**Results for crystals with the fcc structure: elastic constant C12 and mean nearest-neighbour distance**

Each of the 15 crystals with the fcc structure below was calculated with CHGNet 0.3.0 in the chgnet package, and the table gives the resulting elastic constant C12 and mean nearest-neighbour distance.

```
crystal  C12 (GPa)  mean nearest-neighbour distance (Å)
Ir          309.58                                 2.74
Ru          273.91                                 2.70
Pt          226.63                                 2.81
Rh          203.80                                 2.72
Cu          161.92                                 2.56
Pd          150.34                                 2.80
Co          108.28                                 2.48
Au          103.41                                 2.95
Ag           66.98                                 2.94
Al           46.57                                 2.86
Y            37.60                                 3.60
In           34.01                                 3.40
Sb           23.70                                 3.39
Ac           23.53                                 4.01
La           21.08                                 3.76
```

The mean nearest-neighbour distance ranges from 2.48 Å for Co up to 4.01 Å for Ac. On the whole, the elastic constant C12 falls as the mean nearest-neighbour distance rises: where the mean nearest-neighbour distance is larger, the elastic constant C12 tends to be lower.

Ir and Co go the other way. Although the mean nearest-neighbour distance of Ir is larger (2.74 Å versus 2.48 Å), its elastic constant C12 of 309.58 GPa is higher than the 108.28 GPa found for Co. For Pt the mean nearest-neighbour distance is 2.81 Å and the elastic constant C12 226.63 GPa. For Al the mean nearest-neighbour distance is about the same, 2.86 Å, but the elastic constant C12 is 46.57 GPa.